## Calculated maximum gap near the Fermi level and substitution energy for point defects in crystals that contain carbon

For 11 point defects in crystals that contain carbon, the maximum gap near the Fermi level and substitution energy were computed at the r2SCAN level in the unnamed code and are listed here.

| crystal | crystal structure | defect | max. gap near the Fermi level (eV) | substitution energy (eV) |
|---|---|---|---|---|
| CuBC4N4 | P-43m | Ag-doped, cell of 40 atoms | 3.42 | 1.004 |
| Si5SnC6 | P3m1 | N-doped, cell of 48 atoms | 0.76 | 0.141 |
| In2CS | R3m | Ga-doped, cell of 52 atoms | 0.42 | −0.410 |
| ZnCN2 | I-42d | Hg-doped, cell of 48 atoms | 3.04 | 2.550 |
| Y2C3N6 | C2/m | Se-doped, cell of 33 atoms | 1.05 | 3.930 |
| Si3SnC4 | P-43m | Al-doped, cell of 64 atoms | 1.96 | −1.124 |
| TiSiC2 | Cm | P-doped, cell of 40 atoms | 0.57 | 1.552 |
| SiC | P6_3mc | W-doped, cell of 32 atoms | 1.36 | 4.649 |
| Sc4C3 | I-43d | Ag-doped, cell of 28 atoms | 0.65 | 4.231 |
| LiC2O2 | C2/m | Si-doped, cell of 50 atoms | 1.93 | −0.184 |
| Si7SnC8 | F-43m | Al-doped, cell of 32 atoms | 1.83 | 1.404 |

Of the crystals in the table, Ag-doped CuBC4N4 had the largest maximum gap near the Fermi level (3.42 eV) and Ga-doped In2CS the smallest maximum gap near the Fermi level (0.42 eV). Sorting the crystals by maximum gap near the Fermi level did not bring the substitution energy into any clear order. Each defect was neutral, and atoms were exchanged with the pure elements in computing its energy.